The table lists the ionisation energy, surface energy, mean nearest-neighbour distance and minimum direct gap of 7 films that contain strontium. All values were calculated with LDA in Quantum ESPRESSO.

| crystal | crystal structure | film | ionisation energy (eV) | surface energy (J/m²) | mean nearest-neighbour distance (Å) | minimum direct gap (eV) |
|---|---|---|---|---|---|---|
| BaSrCuO3(010) | Imm2 | 8.0 Å | 3.64 | 0.9 | 2.083 | 0.8 |
| Sr3Ca2O5(010) | C2/m | 3.5 Å | 3.73 | 1.2 | 2.191 | 2.1 |
| SrS(001) | rock salt | 17.7 Å | 4.76 | 0.5 | 2.928 | 2.1 |
| SrTiO3(100) | I4/mcm | 8.2 Å | 6.54 | 1.4 | 1.974 | 2.5 |
| Sr2MgWO6(100) | I4/m | 5.5 Å | 5.22 | 1.4 | 1.936 | 2.8 |
| Sr2HfTiO6(100) | I4/m | 11.1 Å | 6.56 | 1.4 | 2.026 | 3.1 |
| Sr2CaF6(11-20) | P-3m1 | 7.9 Å | 6.95 | 0.7 | 2.312 | 5.8 |

Sr2CaF6(11-20) has the largest minimum direct gap in the table, at 5.8 eV. BaSrCuO3(010) has the smallest, at 0.8 eV. In most cases, the crystal with the higher ionisation energy also has the larger minimum direct gap. SrTiO3(100) and Sr2MgWO6(100) go against this tendency. The ionisation energy of SrTiO3(100) is higher, at 6.54 eV against 5.22 eV. Yet its minimum direct gap is smaller, at 2.5 eV against 2.8 eV.